# Crystals that contain sodium: elastic constant C12, transverse speed of sound and shear modulus

Here you find 17 crystals that contain sodium with their elastic constant C12, transverse speed of sound and shear modulus, all calculated with LDA using VASP.

\begin{tabular}{lrrrr}
\hline
crystal & structure & C12 (GPa) & transverse speed of sound (km/s) & shear modulus (GPa) \\
\hline
NaTaO2 & P6\_3/mmc & 121.0 & 3.62 & 122.6 \\
NaCoO2 & R-3m & 107.2 & 4.38 & 101.9 \\
NaRhO2 & R-3m & 105.0 & 3.46 & 76.2 \\
NaMoO3 & cubic perovskite & 94.5 & 4.66 & 106.7 \\
NaPF4 & R-3m & 91.5 & 2.14 & 14.6 \\
NaTaO3 & cubic perovskite & 76.4 & 4.15 & 119.1 \\
NaTaSO2 & P4/mmm & 71.7 & 3.90 & 90.5 \\
NaTlF4 & R-3m & 66.7 & 2.09 & 28.6 \\
NaTaSeS & P-6m2 & 48.2 & 2.71 & 53.1 \\
Cs2NaAlF6 & Fm-3m & 44.4 & 2.23 & 24.1 \\
Cs2NaFeF6 & Fm-3m & 38.3 & 2.31 & 26.8 \\
NaYS2 & R-3m & 31.6 & 3.18 & 34.7 \\
NaYSe2 & R-3m & 26.6 & 2.49 & 28.9 \\
NaF & rock salt & 25.2 & 3.53 & 37.9 \\
NaLi2As & Heusler & 24.5 & 3.20 & 30.7 \\
Na2Te & antifluorite & 15.7 & 1.95 & 12.2 \\
KNaTe & P4/nmm & 8.6 & 1.83 & 10.9 \\
\hline
\end{tabular}

No crystal in the table has a shear modulus above that of NaTaO2 (122.6 GPa) or below that of KNaTe (10.9 GPa). A higher shear modulus tends to come with a higher transverse speed of sound here, although the pattern is not strict. There are exceptions, such as NaTaO2 and NaCoO2: NaTaO2 has the higher shear modulus (122.6 GPa against 101.9 GPa), yet its transverse speed of sound is lower (3.62 km/s against 4.38 km/s). I split the table into the 6 crystals that contain oxygen and the remaining ones. Their mean shear moduli are 102.8 GPa and 27.5 GPa.